## Calculated values of band gaps for crystals of space group P-3m1 that contain sulfur

Using GPAW with local orbitals with LDA, the band gaps were calculated for 8 crystals of space group P-3m1 that contain sulfur, and the table below presents them side by side. It should be kept in mind that the geometries come from a prior relaxation with PBE+D3(BJ). The column for mean atomic mass stands apart from the rest, because it is determined by the formula rather than obtained from the calculations.

\begin{tabular}{lrr}
\hline
crystal & band gap (eV) & mean atomic mass (u) \\
\hline
WSeS & 0.649 & 98 \\
Sn2Se3S & 0.375 & 84 \\
SnSeS & 0.557 & 77 \\
Zr2Se3S & 0.000 & 75 \\
TiPb2S6 & 0.000 & 73 \\
Ge2Se3S & 0.000 & 69 \\
NbSeS & 0.000 & 68 \\
TiSn3S8 & 0.335 & 55 \\
\hline
\end{tabular}

The 3 crystals that contain tin have a mean band gap of 0.422 eV, compared with 0.130 eV for the remaining ones. If we order the crystals by mean atomic mass, we see that those with a higher mean atomic mass mostly also have a larger band gap, though not in every case. A counterexample is provided by Zr2Se3S, whose mean atomic mass of 75 u is higher than the 55 u of TiSn3S8, while its band gap (0.000 eV) is nevertheless smaller than the 0.335 eV of TiSn3S8.